Calculated density of states near the Fermi level and mean nearest-neighbour distance for crystals of two elements

Below you'll find 18 crystals of two elements with their density of states near the Fermi level and mean nearest-neighbour distance. These are calculated values. The method was WC, run in SIESTA 5.4.2.

\begin{tabular}{lrr}
\hline
crystal & DOS within 0.2 eV of the Fermi level (states/eV per atom) & mean nearest-neighbour distance (Å) \\
\hline
CrB4 (Pnnm) & 0.087 & 1.7960 \\
InCu2 (P6\_3/mmc) & 0.183 & 2.5748 \\
Cu3Sn (Fm-3m) & 0.204 & 2.6320 \\
VAl3 (I4/mmm) & 0.207 & 2.6516 \\
SiSn (R-3m) & 0.240 & 2.5539 \\
Cu3Au (Cu3Au type) & 0.285 & 2.6294 \\
TaAs (NiAs type) & 0.300 & 2.6168 \\
AlPd (CsCl type) & 0.312 & 2.6482 \\
LiPt (CsCl type) & 0.346 & 2.5259 \\
Al3Hg (P-6m2) & 0.348 & 2.8334 \\
TiSi2 (Fddd) & 0.365 & 2.5323 \\
HfAu2 (I4/mmm) & 0.509 & 2.8777 \\
FeCu (P4/mmm) & 0.625 & 2.4598 \\
Ti6O (P-31m) & 0.743 & 2.0771 \\
VNi2 (Immm) & 0.848 & 2.4879 \\
PtRu4 (I4/mmm) & 0.952 & 2.6234 \\
FePb (P2\_13) & 1.079 & 2.7677 \\
Sc2In (P6\_3/mmc) & 1.430 & 2.9617 \\
\hline
\end{tabular}

Sorting by density of states near the Fermi level doesn't bring the mean nearest-neighbour distance into any clear order. The highest density of states near the Fermi level belongs to Sc2In, with 1.430 states/eV per atom. The lowest belongs to CrB4, with 0.087 states/eV per atom.